Point defects in crystals that contain tin: change in volume per atom and distance to the site's neighbours

Below are the change in volume per atom and distance to the site's neighbours of 9 point defects in crystals that contain tin, all computed with rigid-ion Morse using LAMMPS.

```
crystal,crystal structure,defect,change in volume (%),mean distance to neighbours (Å)
Si3SnO8,Immm,"Ge-doped, cell of 48 atoms",0.9,1.8903
Ca2SnO4,Pbam,"Si-doped, cell of 28 atoms",-2.9,1.9090
SnO2,I4_1/amd,"Ti-doped, cell of 30 atoms",-1.4,1.9815
Mg2Sn3O8,P6_3mc,"Zn-doped, cell of 26 atoms",-0.3,2.0290
SrSnO3,Pnma,"Zr-doped, cell of 40 atoms",0.7,2.0819
TiSnO4,Cmmm,"Zr-doped, cell of 24 atoms",2.8,2.0840
BaSnO3,cubic perovskite,"Zr-doped, cell of 40 atoms",0.7,2.0942
Mg4GeSnO8,P3m1,"Zn-doped, cell of 28 atoms",-0.2,2.2499
Ba3ZrSn2O9,P4/mmm,"Sr-doped, cell of 30 atoms",-0.6,2.9194
```

Sr-doped Ba3ZrSn2O9 tops the table in distance to the site's neighbours with 2.9194 Å, while Ge-doped Si3SnO8 is at the bottom with 1.8903 Å. There is no clear link between change in volume per atom and distance to the site's neighbours here.